## Calculated volume per atom and density of crystals of space group R-3m

Calculations with MACE-MPA-0 in MACE provided the volume per atom and density of 18 crystals of space group R-3m, which are summarized in the table below. The mean atomic mass requires no calculation of the crystal. It is obtained from the formula alone.

```
crystal      mean atomic mass (u)  volume per atom (Å³)  density (g/cm³)
Lu4Ag2AuIr                  163.1                 21.30             12.7
Hf2BO                        95.9                 13.18             12.1
ZrWN2                        75.8                 11.16             11.3
Al2Cu3Rh3                    69.2                 13.61              8.4
Fe3Ni                        56.6                 11.71              8.0
Cd2Pb3Te4Se                 143.6                 31.57              7.6
AlGa2In2N5                   46.6                 10.73              7.2
MgPbSe2                      97.4                 25.47              6.3
SrPbSe2                     113.2                 30.96              6.1
CaPbSe2                     101.3                 28.52              5.9
InCu3O2                      56.2                 15.98              5.8
Y4AlN5                       45.3                 13.50              5.6
ScGaCu2O4                    38.2                 12.42              5.1
Sn2SeS3                      68.8                 24.79              4.6
HfSn3S8                      65.9                 23.95              4.6
CrAl2B6                      19.0                  8.09              3.9
Si3Ge2                       45.9                 21.44              3.6
LiCuH2                       18.1                  9.35              3.2
```

Among these crystals, Cd2Pb3Te4Se has the largest volume per atom (31.57 Å³), while CrAl2B6 has the smallest (8.09 Å³). There is a general tendency for the mean atomic mass to be higher in crystals whose volume per atom is larger. Not every pair follows the rule. For Si3Ge2 the volume per atom is 21.44 Å³ and for ZrWN2 it is 11.16 Å³, yet the mean atomic mass of Si3Ge2 (45.9 u) is lower than that of ZrWN2 (75.8 u). Each step down the group in the series MgPbSe2 25.47 Å³, CaPbSe2 28.52 Å³, SrPbSe2 30.96 Å³ brings a higher value of the volume per atom. If the table is split into the 4 crystals that contain lead and the remainder, the mean volume per atom is 29.13 Å³ in the first group and 15.09 Å³ in the second. Lu4Ag2AuIr and Si3Ge2 have nearly the same volume per atom (21.30 Å³ and 21.44 Å³), but their mean atomic mass differs clearly: 163.1 u against 45.9 u.